This data set contains 9 crystals of two elements. For each, VASP with PBEsol provides the calculated maximum zone-centre phonon frequency without LO shift and volume per atom.

```
crystal   structure  max. phonon at Γ, no LO shift (cm⁻¹)  volume per atom (Å³)
K3Bi          Fm-3m                                 112.0                 39.09
PdTe2     CdI2 type                                 184.6                 23.90
InAg         P4/mmm                                 127.0                 19.77
CdAu      CsCl type                                 123.9                 18.35
Ti3In    Cu3Au type                                 246.5                 17.32
MgW            Cmmm                                 291.4                 16.66
LiGa2        P6/mmm                                 264.5                 16.35
YNi3     Cu3Au type                                 240.1                 13.65
Al5Co3        Im-3m                                 504.2                 12.19
```

The volume per atom ranges from 12.19 Å³ for Al5Co3 to 39.09 Å³ for K3Bi. The maximum zone-centre phonon frequency without LO shift and the volume per atom tend to move in opposite directions: a higher maximum zone-centre phonon frequency without LO shift usually comes with a smaller volume per atom. PdTe2 and CdAu run against this tendency: PdTe2 has the higher maximum zone-centre phonon frequency without LO shift (184.6 cm⁻¹ against 123.9 cm⁻¹), yet its volume per atom is larger (23.90 Å³ against 18.35 Å³). A further exception involves MgW and YNi3. MgW has the higher maximum zone-centre phonon frequency without LO shift (291.4 cm⁻¹ against 240.1 cm⁻¹), but its volume per atom is larger (16.66 Å³ against 13.65 Å³).